# Maximum gap near the Fermi level and defect formation energy for a set of beryllium vacancies

For 7 beryllium vacancies, the maximum gap near the Fermi level and defect formation energy were calculated with PBEsol, using VASP, and are collected in the table below.

```
crystal     crystal structure                                                                defect  max. gap near the Fermi level (eV)  defect formation energy (eV)
BeO                  wurtzite                                          Be vacancy, cell of 35 atoms                                6.99                           8.8
BeSO4                     I-4                                          Be vacancy, cell of 29 atoms                                6.10                           9.3
BeSe                 wurtzite  Be vacancy, −3% biaxial strain in the (0001) plane, cell of 35 atoms                                2.47                           1.6
Be5SO4                    R3m                            Be vacancy (site 1 of 5), cell of 39 atoms                                1.38                           3.7
Zn2BeHgTe4                 Pm                                          Be vacancy, cell of 31 atoms                                0.88                           1.5
MgBe2As2                P-3m1                                          Be vacancy, cell of 44 atoms                                0.32                           1.0
K2Be2AsP                P-6m2                            Be vacancy (next to 3 P), cell of 23 atoms                                0.24                           2.1
```

There is a general trend in the table. When the maximum gap near the Fermi level is larger, the defect formation energy is in most cases higher as well. An exception can be seen in the Be vacancy in Zn2BeHgTe4 and the Be vacancy in K2Be2AsP. With a maximum gap near the Fermi level of 0.88 eV against 0.24 eV, the Be vacancy in Zn2BeHgTe4 has the larger maximum gap near the Fermi level, and still its defect formation energy is lower: 1.5 eV against 2.1 eV for the Be vacancy in K2Be2AsP. A mean maximum gap near the Fermi level of 4.82 eV is found for the 3 crystals that contain oxygen, against 0.98 eV for the remaining ones. Of the crystals in the table, the Be vacancy in BeO has the largest maximum gap near the Fermi level (6.99 eV) and the Be vacancy in K2Be2AsP has the smallest maximum gap near the Fermi level (0.24 eV). We consider neutral defects only, and the energies assume that atoms are exchanged with the pure elements.